## Crystals of 5 elements: Debye temperature and mean nearest-neighbour distance

This table holds Debye temperature and mean nearest-neighbour distance for 13 crystals of 5 elements, each obtained from SevenNet-l3i5 calculations run in SevenNet 0.13.0.

\begin{tabular}{lrr}
\hline
crystal & elastic Debye temperature (K) & mean nearest-neighbour distance (Å) \\
\hline
Na4SiGeSO5 (Cm) & 376.0 & 1.9290 \\
LuYSiGeO7 (P1) & 446.3 & 1.7902 \\
AlGa4SbAsP3 (Cm) & 329.7 & 2.4213 \\
MgCd2Cu2HgO6 (Cm) & 228.7 & 2.0684 \\
Ba3Sr3GaBiO2 (P-4m2) & 170.9 & 2.8803 \\
Mg2ZnSi2GeP6 (Cm) & 307.7 & 2.2969 \\
Ba2Ti4SnPbO12 (Amm2) & 346.8 & 2.0121 \\
AlGa2In5Sb5P3 (Pm) & 211.9 & 2.5991 \\
LaScAlBiO6 (R3) & 374.3 & 2.0673 \\
HfSi2Ge2Sn3O16 (C2) & 416.8 & 1.7963 \\
Al6NiRh3IrRu (Fmmm) & 364.1 & 2.5762 \\
BaSrZrTiO6 (F-43m) & 525.7 & 2.1848 \\
ZnCdHg4Te3Se3 (Cm) & 138.2 & 2.7066 \\
\hline
\end{tabular}

The mean nearest-neighbour distance ranges from 1.7902 Å for LuYSiGeO7 to 2.8803 Å for Ba3Sr3GaBiO2. A higher Debye temperature tends to go with a smaller mean nearest-neighbour distance in this set. Compare Al6NiRh3IrRu with MgCd2Cu2HgO6: Debye temperature 364.1 K and 228.7 K, mean nearest-neighbour distance 2.5762 Å and 2.0684 Å. Here the higher Debye temperature comes with the larger mean nearest-neighbour distance.